### Calculated volume per atom, formation energy and minimum direct gap of crystals of space group P-4m2 that contain nitrogen

We calculated the volume per atom, formation energy and minimum direct gap of 9 crystals of space group P-4m2 that contain nitrogen. The method was LDA, and the program was CP2K. The results are in the table.

| crystal | volume per atom (Å³) | formation energy (eV/atom) | minimum direct gap (eV) |
|---|---|---|---|
| YScN2 | 15.5 | -1.894 | 1.906 |
| Y2AlInN4 | 14.3 | -1.285 | 0.972 |
| GaAlN2 | 10.7 | -1.284 | 3.034 |
| YGaN2 | 14.2 | -1.125 | 1.852 |
| YInN2 | 16.3 | -0.981 | 1.552 |
| Al2PN | 14.3 | -0.962 | 1.677 |
| AlGaIn2N4 | 12.8 | -0.688 | 0.814 |
| KYCdN2 | 21.1 | -0.578 | 1.291 |
| Ga2PN | 15.1 | -0.419 | 0.529 |

Formation energy and minimum direct gap tended to move in opposite directions. A higher formation energy usually came with a smaller minimum direct gap. An exception appeared with Al2PN. Its formation energy of -0.962 eV/atom exceeded the -1.285 eV/atom of Y2AlInN4. Its minimum direct gap of 1.677 eV was nonetheless larger than that of Y2AlInN4, which was 0.972 eV.